Calculated density of states near the Fermi level and lattice parameter a of crystals of space group R3m

The following table gives calculated density of states near the Fermi level and lattice parameter a for 10 crystals of space group R3m. The calculations used PBE as implemented in ABINIT 10.8.3.

| crystal | DOS within 0.2 eV of the Fermi level (states/eV per atom) | a (Å) |
|---|---|---|
| TaVSiC | 0.90 | 3.0390 |
| SiSn | 0.11 | 4.2748 |
| TaVMo2C4 | 0.51 | 3.0889 |
| Hg2TeS | 0.08 | 4.4702 |
| TaAlWC | 0.75 | 3.0604 |
| GaInAsN | 0.11 | 3.8128 |
| InBP2 | 0.05 | 3.6839 |
| TiAlWC | 0.61 | 3.0285 |
| GaInSbAs | 0.11 | 4.3856 |
| HfAlWC | 0.46 | 3.1372 |

Crystals with a larger lattice parameter a generally have a lower density of states near the Fermi level. GaInSbAs has a larger lattice parameter a than InBP2 (4.3856 Å against 3.6839 Å), yet its density of states near the Fermi level is higher, at 0.11 states/eV per atom against 0.05 states/eV per atom. Averaged over the 5 crystals that contain carbon, the density of states near the Fermi level is 0.65 states/eV per atom, compared with 0.09 states/eV per atom for the remaining entries. The lattice parameter a hardly distinguishes TaVSiC from TaVMo2C4, at 3.0390 Å and 3.0889 Å, whereas the density of states near the Fermi level differs clearly: 0.90 states/eV per atom against 0.51 states/eV per atom. The density of states near the Fermi level is highest for TaVSiC, with 0.90 states/eV per atom, and lowest for InBP2, with 0.05 states/eV per atom.